This table covers 16 crystals of space group P312. For each of them it gives the minimum optical phonon frequency, longitudinal speed of sound and lattice parameter a. The values come from PBEsol calculations run in the unnamed plane-wave code.

```
crystal	min. optical phonon at Γ (cm⁻¹)	longitudinal speed of sound (km/s)	a (Å)
KMnAgCl6	14.80	2.8	6.5940
MgSnPbBr6	16.74	3.1	7.1670
KLiMnCl6	42.91	3.3	6.2321
SrMnWO6	73.93	5.4	5.0587
BaBiAsO6	89.64	4.8	5.2851
CaBiAsO6	102.66	5.3	5.2112
SrBiSbO6	104.84	4.8	5.4388
GaBiTeO6	104.96	5.6	5.1757
TaAl10W	111.96	6.6	4.9139
SrPtTeO6	123.62	5.0	5.2345
NbAl10W	124.06	7.1	4.9152
TiAl10W	125.18	6.8	4.9020
SrMnSeO6	126.54	6.4	4.9034
TiMoN2	153.12	9.2	4.8975
ZrHfMo4N6	153.72	7.9	5.0170
VMoN2	183.58	9.2	4.8133
```

The minimum optical phonon frequency and the longitudinal speed of sound tend to rise together. This holds for most, though not necessarily all, entries. Compare SrBiSbO6 with SrMnWO6. SrBiSbO6 has the higher minimum optical phonon frequency of the two, 104.84 cm⁻¹ against 73.93 cm⁻¹. Its longitudinal speed of sound is still lower, 4.8 km/s against 5.4 km/s. This pair is an exception.

A further exception involves SrPtTeO6 and GaBiTeO6. The minimum optical phonon frequency is 123.62 cm⁻¹ for SrPtTeO6 and 104.96 cm⁻¹ for GaBiTeO6. So SrPtTeO6 has the higher minimum optical phonon frequency. Its longitudinal speed of sound of 5.0 km/s is nevertheless lower than the 5.6 km/s of GaBiTeO6. The highest minimum optical phonon frequency in the table belongs to VMoN2, with 183.58 cm⁻¹. The lowest belongs to KMnAgCl6, with 14.80 cm⁻¹. The 3 crystals that contain molybdenum have a mean minimum optical phonon frequency of 163.47 cm⁻¹. The others have a mean of 89.37 cm⁻¹.